# Crystals that contain antimony: calculated minimum optical phonon frequency and volume per atom

This screening covered 11 crystals that contain antimony. Their minimum optical phonon frequency and volume per atom were computed with MACE-MPA-0 in MACE and are collected in the table. The mean atomic mass column needs no calculation, since it is fixed by the formula of each crystal.

| crystal | structure | min. optical phonon at Γ (cm⁻¹) | volume per atom (Å³) | mean atomic mass (u) |
|---|---|---|---|---|
| Ge2Sb2Te3Se2 | Cm | -103 | 30.914 | 103.28 |
| InSbTe4 | Cmmm | -49 | 36.700 | 124.50 |
| Rb3Sb | P6_3/mmc | 28 | 50.224 | 94.54 |
| Al3In2Sb4As | R3m | 28 | 30.862 | 87.25 |
| Ga2InB2Sb5 | R3m | 30 | 26.128 | 88.47 |
| In2AuSb3 | P-3m1 | 32 | 27.506 | 131.98 |
| Y2Pt2SbP | R3m | 35 | 22.443 | 120.12 |
| Na4PtRuSb4 | C2/m | 42 | 25.782 | 87.52 |
| Al4SbAs2N | R3m | 51 | 21.296 | 49.19 |
| Ga3Sb2P | Imm2 | 60 | 26.331 | 80.61 |
| Al6SbN5 | Cm | 81 | 13.687 | 29.47 |

Crystals with a larger volume per atom tend to have a lower minimum optical phonon frequency, though not without exceptions. The rule does not hold for every pair. Although Ga3Sb2P has the larger volume per atom (26.331 Å³, compared with 22.443 Å³ for Y2Pt2SbP), its minimum optical phonon frequency of 60 cm⁻¹ is higher than the 35 cm⁻¹ of Y2Pt2SbP. Ge2Sb2Te3Se2 and Al3In2Sb4As have nearly the same volume per atom (30.914 Å³ and 30.862 Å³), but their minimum optical phonon frequency differs clearly: -103 cm⁻¹ against 28 cm⁻¹.

Some frequencies in the table are listed as negative. By convention, these are imaginary frequencies, and they show that the structure, as given, is not stable.